## Crystals that contain iron: maximum atomic spin moment, density of states near the Fermi level and degree of spin polarisation near the Fermi level

For 6 crystals that contain iron, the maximum atomic spin moment, density of states near the Fermi level and degree of spin polarisation near the Fermi level were calculated with revPBE using VASP, and the results are collected in the table below. Structural relaxation was done beforehand, with PBEsol. The mean atomic mass needs no calculation, since it follows from the formula alone.

<table>
<tr><th>crystal</th><th>max. spin moment of an atom (μB)</th><th>mean atomic mass (u)</th><th>DOS within 0.2 eV of the Fermi level (states/eV per atom)</th><th>degree of spin polarisation (%)</th></tr>
<tr><td>Li2FeCoO4 (P2/m)</td><td>3.85</td><td>24</td><td>0.26</td><td>1.1</td></tr>
<tr><td>Fe2Ni (CdI2 type)</td><td>2.47</td><td>57</td><td>1.20</td><td>58.9</td></tr>
<tr><td>FeCo2 (P-3m1)</td><td>2.37</td><td>58</td><td>0.99</td><td>57.2</td></tr>
<tr><td>KFe2As2 (I4/mmm)</td><td>0.97</td><td>60</td><td>0.79</td><td>63.9</td></tr>
<tr><td>FeCo2Pt (P2/m)</td><td>2.72</td><td>92</td><td>0.89</td><td>62.4</td></tr>
<tr><td>Fe2PdPt (Pmmm)</td><td>2.91</td><td>103</td><td>0.63</td><td>47.1</td></tr>
</table>

Li2FeCoO4 has the largest maximum atomic spin moment in the table, at 3.85 μB, whereas the smallest maximum atomic spin moment belongs to KFe2As2, at 0.97 μB. The maximum atomic spin moment and the degree of spin polarisation near the Fermi level broadly move in opposite directions. A crystal with a larger maximum atomic spin moment will usually have a lower degree of spin polarisation near the Fermi level, though not always. Compare FeCo2Pt with FeCo2: FeCo2Pt has the larger maximum atomic spin moment (2.72 μB against 2.37 μB) but the higher degree of spin polarisation near the Fermi level (62.4 % against 57.2 %).